Ionisation energy, band gap and electron affinity of films that contain oxygen, as calculated

Let's start with the table. It holds the ionisation energy, band gap and electron affinity of 12 films that contain oxygen, all computed with LDA+U in SIESTA 5.4.2. The crystal structures were relaxed beforehand with PBEsol, and these calculations start from those structures.

| crystal | crystal structure | film | ionisation energy (eV) | band gap (eV) | electron affinity (eV) |
|---|---|---|---|---|---|
| Li2MnO2F(010) | Cc | 8.7 Å | 4.752 | 0.395 | 4.357 |
| TiSiO4(010) | Cmmm | 9.5 Å | 7.623 | 0.863 | 6.760 |
| TiGeO4(010) | Cmmm | 9.6 Å | 7.579 | 1.011 | 6.567 |
| Cu2O(111) | Pn-3m | 4.9 Å | 5.818 | 1.047 | 4.771 |
| TaVO5(010) | P2_1/m | 9.3 Å | 6.412 | 1.232 | 5.180 |
| NiWO4(110) | P2/c | 7.1 Å | 7.752 | 1.639 | 6.112 |
| MgV2O6(110) | C2/m | 13.0 Å | 7.532 | 2.367 | 5.165 |
| MgTi2O5(001) | Cmcm | 15.0 Å | 6.205 | 2.587 | 3.617 |
| ZrTiO4(100) | Pmma | 9.7 Å | 6.575 | 2.608 | 3.967 |
| YVO4(110) | I4_1/amd | 7.5 Å | 7.578 | 2.829 | 4.748 |
| TiO2(110) | I4_1/amd | 5.3 Å | 7.414 | 3.193 | 4.221 |
| HfTiO4(110) | Pmc2_1 | 7.1 Å | 7.698 | 3.788 | 3.910 |

As a rough pattern, crystals with a larger band gap tend to have a smaller electron affinity, though not every pair follows it. NiWO4(110) and Li2MnO2F(010) go against the trend. NiWO4(110) has the larger band gap of the two (1.639 eV versus 0.395 eV), but its electron affinity of 6.112 eV is larger than the 4.357 eV we get for Li2MnO2F(010). There is a further exception when you compare TiO2(110) with MgTi2O5(001). The band gap of TiO2(110) is larger (3.193 eV versus 2.587 eV). Its electron affinity is nevertheless larger, 4.221 eV against 3.617 eV for MgTi2O5(001). The band gap spans from 0.395 eV for Li2MnO2F(010) up to 3.788 eV for HfTiO4(110).